## Crystals of four elements: minimum optical phonon frequency, maximum zone-centre phonon frequency without LO shift and volume per atom

This covers 12 crystals of four elements. The minimum optical phonon frequency, maximum zone-centre phonon frequency without LO shift and volume per atom in the table were all obtained from CHGNet 0.3.0 calculations in the chgnet package.

\begin{tabular}{lrrr}
\hline
crystal & min. optical phonon at Γ (cm⁻¹) & max. phonon at Γ, no LO shift (cm⁻¹) & volume per atom (Å³) \\
\hline
Ba2TaRuO6 (Fm-3m) & -35.04 & 692.1 & 13.860 \\
Sr2MnPbO6 (P-3m1) & -94.42 & 578.4 & 15.317 \\
BaSrTi2O6 (P4/mmm) & -190.19 & 719.6 & 12.703 \\
Sr2TiMnO6 (P4/mmm) & -58.44 & 591.5 & 11.962 \\
Li2TaSbO6 (R-3) & -101.65 & 839.7 & 10.885 \\
LaYV2O6 (P4/mmm) & -208.44 & 570.4 & 12.080 \\
AlCoBi2O6 (P4/mmm) & -189.01 & 563.0 & 11.066 \\
ZnHgSeS (R3m) & 33.16 & 226.4 & 25.348 \\
SrCaFe2O6 (P4/mmm) & -135.97 & 451.7 & 11.691 \\
ZnCdGeO4 (Pmc2\_1) & 50.22 & 627.0 & 11.113 \\
La2MnFeO6 (P4/mmm) & -117.97 & 563.0 & 12.279 \\
Ca2VSbO6 (P2\_1/c) & 100.91 & 621.6 & 12.211 \\
\hline
\end{tabular}

Of all the crystals listed, ZnHgSeS has the largest volume per atom and Li2TaSbO6 the smallest volume per atom: 25.348 Å³ and 10.885 Å³, respectively. Comparing the minimum optical phonon frequency with the volume per atom across the table, there is no clear pattern.

One thing to keep in mind with these phonon frequencies: the negative ones stand for imaginary frequencies, which point to the structure being unstable in this form.